**Formation energy and net spin moment per atom of crystals that contain zirconium: calculated values**

We calculated the formation energy and net spin moment per atom of 17 crystals that contain zirconium with PBE, running GPAW, and the values are set out in the table below. The mean atomic mass was not a result of the calculations. It followed directly from the formula.

| crystal | formation energy (eV/atom) | mean atomic mass (u) | net moment per atom (μB) |
|---|---|---|---|
| Zr2InMo2Te8 (Imm2) | -0.4910 | 116 | 0.04 |
| ZrCrAgTe4 (P2/m) | -0.4153 | 109 | 0.42 |
| ZrTaCoSi2 (I-4m2) | -0.4499 | 77 | 0.33 |
| Zr2ZnNi2Ge (Amm2) | -0.4833 | 73 | 0.14 |
| Zr2HfMoO8 (Pmm2) | -2.9419 | 49 | 0.17 |
| Sr2ZrRuO6 (Pmna) | -2.5221 | 46 | 0.20 |
| ZrCrO2 (P-6) | -1.8072 | 44 | 0.58 |
| ZrMn2SnO6 (R3) | -2.0008 | 42 | 0.00 |
| ZrTiCrN3 (Imm2) | -1.2468 | 39 | 0.36 |
| ZrMnO3 (R3c) | -2.5401 | 39 | 0.00 |
| SrZrFe2O6 (R32) | -2.0928 | 39 | 0.00 |
| ZrTiCo2O6 (R3) | -2.1270 | 35 | 0.60 |
| ZrTi2MoO8 (C222) | -2.7482 | 34 | 0.16 |
| ZrTi2NbO8 (P-1) | -2.9789 | 34 | 0.06 |
| CaZrFe2O6 (R32) | -2.1160 | 34 | 0.00 |
| NaZr2CoF11 (C2/m) | -3.2425 | 32 | 0.20 |
| ZrTi2VO8 (Cmm2) | -2.8762 | 30 | 0.08 |

Although ZrTiCo2O6 and CaZrFe2O6 hardly differed in formation energy (-2.1270 eV/atom against -2.1160 eV/atom), they differed clearly in net spin moment per atom, which was 0.60 μB for ZrTiCo2O6 and 0.00 μB for CaZrFe2O6. The formation energy and the net spin moment per atom did not show any clear connection here. The 3 crystals that contain chromium had a mean net spin moment per atom of 0.45 μB, the others one of 0.14 μB.